None of the values in this table are measured. The net spin moment per atom and density of states near the Fermi level of these 8 films with (001) faces come from PBE calculations carried out in Quantum ESPRESSO.

| crystal | crystal structure | film | net moment per atom (μB) | DOS within 0.2 eV of the Fermi level (states/eV per atom) |
|---|---|---|---|---|
| Fe2Ni(001) | I4/mmm | 16.7 Å | 1.997 | 0.882 |
| Fe2Au3(001) | – | 10 Å, Fe at the surface | 1.262 | 1.154 |
| MnTe2(001) | Pa-3 | 13.4 Å | 1.125 | 0.617 |
| Co3Cu2(001) | Immm | 19.0 Å | 1.013 | 1.007 |
| Ni3Pt(001) | C2/c | 5.5 Å | 0.664 | 1.621 |
| NiPd(001) | Pmmn | 21.6 Å | 0.557 | 1.675 |
| Co2Ni3H5(001) | – | 9 Å, Co at the surface | 0.336 | 0.782 |
| Nb2MnSi6(001) | C222 | 19.6 Å | 0.094 | 0.409 |

The net spin moment per atom runs from 0.094 μB for Nb2MnSi6(001) up to 1.997 μB for Fe2Ni(001). Sorting the table by density of states near the Fermi level does not put the net spin moment per atom in any recognisable order.